Films that contain selenium: electron affinity, band gap and ionisation energy

For 17 films that contain selenium, PBE calculations in CP2K yield the electron affinity, band gap and ionisation energy shown in the table. The crystal structures come from an earlier relaxation with LDA.

```
crystal             crystal structure    film  electron affinity (eV)  band gap (eV)  ionisation energy (eV)
K2Se(111)                antifluorite   4.3 Å                    1.31          1.956                    3.27
Sb4Te3Se3(010)                     Cm   6.2 Å                    4.00          0.343                    4.34
Pb2TeSe(11-20)                   R-3m   4.4 Å                    3.36          1.245                    4.60
Pt3Se4S2(010)                      Cm   3.7 Å                    4.41          0.206                    4.62
Bi2SeO2(101)                   I4/mmm   7.3 Å                    2.85          1.792                    4.64
MgSnSeS(11-20)                    R3m   7.8 Å                    3.48          1.315                    4.79
TlSe(101)                      I4/mcm  10.3 Å                    4.38          0.544                    4.93
LiSbSe2(010)                       Cm   8.4 Å                    4.76          0.206                    4.97
GaCuSe2(110)                    I-42d   7.8 Å                    3.79          1.207                    5.00
PdPtSe2S2(010)                 P2_1/c   5.6 Å                    4.86          0.259                    5.12
Cd3Te2Se(11-20)                  P3m1   6.7 Å                    3.55          1.682                    5.24
ZnCdTeSe(11-20)                   R3m   6.3 Å                    3.66          1.666                    5.33
ZnSe(110)                 zinc blende   9.8 Å                    3.60          1.941                    5.54
Sc2SeS2(100)                    I-4m2   7.5 Å                    5.30          0.443                    5.75
Zn5Se2S3(11-20)                   R3m   7.6 Å                    3.41          2.471                    5.88
Zn3Cd2Se2S3(11-20)                R3m   3.9 Å                    3.43          2.502                    5.93
Mg2SeS(11-20)                     R3m   6.1 Å                    3.32          2.827                    6.14
```

K2Se(111) and ZnSe(110) share almost the same band gap (1.956 eV, 1.941 eV) and still differ clearly in electron affinity (1.31 eV, 3.60 eV). In general, where the band gap is larger, the electron affinity is smaller. Compare ZnSe(110) and Pb2TeSe(11-20). The band gap of ZnSe(110) is larger, 1.941 eV against 1.245 eV, yet its electron affinity of 3.60 eV is larger than the 3.36 eV of Pb2TeSe(11-20). Crystals that contain zinc, 4 in all, average 2.145 eV in band gap, against 1.079 eV for the remainder.